## The lattice parameter c and band gap of crystals of space group I-42d that contain sulfur

For 7 crystals of space group I-42d that contain sulfur, the table gives the lattice parameter c and band gap as calculated with PBE in CP2K.

```
crystal   c (Å)  band gap (eV)
CuBS2     9.103           1.80
AgBS2     8.677           2.19
AlCuS2   10.540           1.62
InAgS2   11.509           0.29
LiBS2     8.248           2.70
CuInS2   11.256           0.00
MnCdS2   11.397           1.44
```

On the whole, the lattice parameter c falls as the band gap rises, though not in every case. An exception is InAgS2: its band gap is larger than that of CuInS2 (0.29 eV against 0.00 eV), yet its lattice parameter c is larger (11.509 Å against 11.256 Å). The band gap ranges from 0.00 eV for CuInS2 to 2.70 eV for LiBS2. The mean band gap is 2.23 eV for the 3 crystals that contain boron and 0.84 eV for all others.